Listed here are 11 point defects in crystals that contain silver with their change in volume per atom and distance to the site's neighbours. The values come from calculations with EAM, run in LAMMPS 22 Jul 2025.

```json
[
  {"crystal": "CuAgPt", "crystal structure": "P3m1", "defect": "11.1% Au", "change in volume (%)": 0.9, "mean distance to neighbours (Å)": 2.7501},
  {"crystal": "Co2NiAg", "crystal structure": "P3m1", "defect": "25% Cu", "change in volume (%)": 0.6, "mean distance to neighbours (Å)": 2.5893},
  {"crystal": "Al4Ag", "crystal structure": "P-6m2", "defect": "16.7% Pb", "change in volume (%)": 4.1, "mean distance to neighbours (Å)": 3.1448},
  {"crystal": "Ag3Au", "crystal structure": "I4/mmm", "defect": "Cu-doped, cell of 32 atoms", "change in volume (%)": -0.6, "mean distance to neighbours (Å)": 2.8506},
  {"crystal": "AgAu2Pd", "crystal structure": "P2/m", "defect": "6.25% Mg", "change in volume (%)": 0.7, "mean distance to neighbours (Å)": 2.9035},
  {"crystal": "Ag", "crystal structure": "fcc", "defect": "12.5% Pt", "change in volume (%)": -3.8, "mean distance to neighbours (Å)": 2.8543},
  {"crystal": "AgPt", "crystal structure": "WC type", "defect": "8.33% Ni", "change in volume (%)": -0.8, "mean distance to neighbours (Å)": 2.7699},
  {"crystal": "Ta2Cu3Ag", "crystal structure": "P3m1", "defect": "12.5% W", "change in volume (%)": 0.3, "mean distance to neighbours (Å)": 2.8084},
  {"crystal": "Ta2Al5Ag", "crystal structure": "P4/mmm", "defect": "Pb-doped, cell of 32 atoms", "change in volume (%)": 5.0, "mean distance to neighbours (Å)": 3.0906},
  {"crystal": "Cu4Ag3Pt", "crystal structure": "Pmm2", "defect": "6.25% Pd", "change in volume (%)": 0.6, "mean distance to neighbours (Å)": 2.7167},
  {"crystal": "Co2CuAg", "crystal structure": "P-6m2", "defect": "6.25% Au", "change in volume (%)": 1.2, "mean distance to neighbours (Å)": 2.6311}
]
```

Between Ag with 12.5% Pt, at -3.8 %, and Pb-doped Ta2Al5Ag, at 5.0 %, lie all other changes in volume per atom of the table. Sorting the table by change in volume per atom does not bring the distances to the site's neighbours into any clear order.